# Calculated volume per atom and density for crystals that contain aluminium

I calculated the volume per atom and density of 12 crystals that contain aluminium with r2SCAN+rVV10, using VASP 6.6.1, and the table lists the results. The column of mean atomic mass needs no calculation, since the formula fixes it.

```
crystal             volume per atom (Å³)  mean atomic mass (u)  density (g/cm³)
Al2Ge2S5 (P-3m1)                  18.787                  39.9             3.53
AlGaSbN (R3m)                     18.509                  58.1             5.21
AlInBi2 (P-4m2)                   34.778                 139.9             6.68
Al3Ag (Cu3Au type)                16.312                  47.2             4.81
Al5BN6 (P-62m)                    11.742                  19.1             2.71
AlPb3 (Cu3Au type)                28.175                 162.1             9.56
Al4In2Sb3N3 (P3m1)                18.656                  62.1             5.52
AlCu (P4/mmm)                     12.895                  45.3             5.83
Al3GaB2N6 (Cm)                    10.991                  21.4             3.23
AlBSb2 (Amm2)                     22.591                  70.3             5.17
AlB3N4 (P-6m2)                    10.617                  14.4             2.26
NbAlOs2 (Heusler)                 14.893                 125.1            13.95
```

No crystal here exceeds the density of NbAlOs2, which is 13.95 g/cm³, and none falls below that of AlB3N4, which is 2.26 g/cm³. A higher mean atomic mass mostly goes with a higher density in this table. Compare AlBSb2 and AlCu. Although the mean atomic mass of AlBSb2 (70.3 u) is higher than that of AlCu (45.3 u), the density of AlBSb2 (5.17 g/cm³) is lower than that of AlCu (5.83 g/cm³). The lower density of AlBSb2 comes from its larger volume per atom, 22.591 Å³ compared with 12.895 Å³ for AlCu, which outweighs the heavier atoms. The 4 crystals that contain boron have a mean density of 3.34 g/cm³. The others average 6.89 g/cm³.